## Table of gap between filled and empty levels, maximum shift of a host atom, defect formation energy and outward shift of the neighbours for point defects in crystals that contain carbon

I calculated the gap between filled and empty levels, maximum shift of a host atom, defect formation energy and outward shift of the neighbours of 7 point defects in crystals that contain carbon with PBE, using VASP, and collected the results in the following table.

| crystal | crystal structure | defect | gap between filled and empty levels (eV) | max. shift of a host atom (Å) | defect formation energy (eV) | mean outward shift of neighbours (Å) |
|---|---|---|---|---|---|---|
| SiSnC2 | P-4m2 | C-on-Si antisite, cell of 32 atoms | 1.1 | 0.239 | 4.68 | -0.239 |
| Si2SnC3 | P3m1 | Si vacancy (site 2 of 2), cell of 23 atoms | 0.3 | 0.377 | 6.25 | 0.319 |
| LiC | Immm | Li-on-C antisite, cell of 32 atoms | 0.3 | 0.963 | 4.04 | -0.195 |
| KCaCO3F | P-6m2 | Ca vacancy, cell of 27 atoms | 0.2 | 0.337 | 9.56 | 0.122 |
| TiSiC2 | P3m1 | Si vacancy, cell of 35 atoms | 0.2 | 0.398 | 6.99 | 0.289 |
| Si3Sn2C5 | Cm | Sn vacancy (site 1 of 2), cell of 29 atoms | 0.1 | 0.188 | 4.92 | 0.076 |
| Si4SnC5 | R3m | C vacancy (site 5 of 5), cell of 29 atoms | 0.0 | 0.162 | 0.04 | -0.097 |

The Ca vacancy in KCaCO3F came out with the highest defect formation energy, 9.56 eV, and the C vacancy in Si4SnC5 with the lowest defect formation energy, 0.04 eV. Crystals with a larger outward shift of the neighbours tended to have a higher defect formation energy as well. This did not hold for the Si vacancy in Si2SnC3 and the Ca vacancy in KCaCO3F. The outward shift of the neighbours of the Si vacancy in Si2SnC3 was larger, 0.319 Å against 0.122 Å, yet its defect formation energy was lower, 6.25 eV against 9.56 eV. The mean defect formation energy was 3.97 eV for the 4 crystals that contain tin and 6.86 eV for the remaining ones. The defects had no charge, and the energies assumed that atoms were exchanged with the pure elements.